**Density of states near the Fermi level and Fermi velocity across crystals of three elements**

This table gives calculated density of states near the Fermi level and Fermi velocity for 17 crystals of three elements. The calculations used r2SCAN+rVV10 and were run in VASP 6.6.1. The structures come from an earlier relaxation with PBEsol. Unlike the other columns, the mean atomic mass needs no calculation. The formula gives it.

| crystal | structure | mean atomic mass (u) | DOS within 0.2 eV of the Fermi level (states/eV per atom) | mean Fermi velocity (×10⁵ m/s) |
|---|---|---|---|---|
| NiPd2Pt | Pmm2 | 116.65 | 1.0 | 3.215 |
| HfTaN2 | P-6m2 | 96.86 | 0.5 | 3.591 |
| Co2NiCu | I4/mmm | 60.03 | 0.9 | 3.290 |
| Ga2CuIr | Heusler | 98.80 | 0.4 | 8.408 |
| CrCuTe2 | P-4m2 | 92.69 | 0.5 | 4.443 |
| NiPtRu2 | P4/mmm | 113.98 | 1.6 | 3.227 |
| CrMoN2 | P3m1 | 43.99 | 0.5 | 2.535 |
| InCuO2 | P4mm | 52.59 | 0.3 | 5.897 |
| Zn2CrAu | P4/mmm | 94.93 | 0.3 | 6.103 |
| TiCrN2 | P4/mmm | 31.97 | 0.3 | 6.271 |
| CoNi2Pt | R-3m | 92.85 | 1.1 | 3.517 |
| ZrNbN2 | P3m1 | 53.04 | 0.7 | 3.046 |
| InAg2Sn | P4/mmm | 112.32 | 0.3 | 12.201 |
| RuPbAs2 | R3m | 114.53 | 0.8 | 3.935 |
| FeNiB2 | Amm2 | 34.04 | 0.3 | 4.600 |
| TbInAu2 | Heusler | 166.92 | 0.5 | 6.618 |
| In2AgAu | P3m1 | 133.62 | 0.4 | 8.450 |

- As a rule, a higher density of states near the Fermi level comes with a lower Fermi velocity here, with some exceptions.
- Compare CoNi2Pt and CrMoN2. The density of states near the Fermi level is 1.1 states/eV per atom for CoNi2Pt and 0.5 states/eV per atom for CrMoN2, so CoNi2Pt has the higher density of states near the Fermi level. Still, its Fermi velocity of 3.517 ×10⁵ m/s is higher than the 2.535 ×10⁵ m/s of CrMoN2.
- The 4 crystals that contain indium have a mean Fermi velocity of 8.291 ×10⁵ m/s, the rest one of 4.322 ×10⁵ m/s.
- The range of Fermi velocity runs from 2.535 ×10⁵ m/s for CrMoN2 up to 12.201 ×10⁵ m/s for InAg2Sn.